The table lists 9 crystals of space group C2/m with their formation energy, mean nearest-neighbour distance, density and maximum zone-centre phonon frequency without LO shift. We calculate all values with PBEsol in the unnamed plane-wave code.

| crystal | formation energy (eV/atom) | mean nearest-neighbour distance (Å) | density (g/cm³) | max. phonon at Γ, no LO shift (cm⁻¹) |
|---|---|---|---|---|
| SnPb3Se4 | -0.5152 | 3.007 | 7.9 | 143 |
| Ba5SeS4 | -2.1395 | 3.165 | 4.6 | 211 |
| Cu3AuSn4 | -0.1054 | 2.590 | 9.3 | 225 |
| Ta2MnCrW2 | -0.0206 | 2.632 | 15.4 | 362 |
| Zr2HfN3 | -1.9207 | 2.249 | 9.6 | 515 |
| Zr3Hf2N5 | -1.9173 | 2.247 | 10.0 | 522 |
| Sc7AlN8 | -1.9389 | 2.188 | 4.4 | 670 |
| Sc4BN5 | -1.2765 | 2.065 | 4.2 | 678 |
| Li3Ag5O4 | -0.6993 | 1.904 | 6.0 | 851 |

Crystals with a higher maximum zone-centre phonon frequency without LO shift mostly have a smaller mean nearest-neighbour distance. SnPb3Se4 has a maximum zone-centre phonon frequency without LO shift of 143 cm⁻¹ and a mean nearest-neighbour distance of 3.007 Å. Ba5SeS4 has a higher maximum zone-centre phonon frequency without LO shift, 211 cm⁻¹. Its mean nearest-neighbour distance, 3.165 Å, is nonetheless larger. This pair goes against the trend. The maximum zone-centre phonon frequency without LO shift of Li3Ag5O4 is 851 cm⁻¹. This is the highest value here. The lowest value belongs to SnPb3Se4, at 143 cm⁻¹. The mean maximum zone-centre phonon frequency without LO shift is 596 cm⁻¹ for the 4 crystals that contain nitrogen and 358 cm⁻¹ for all others.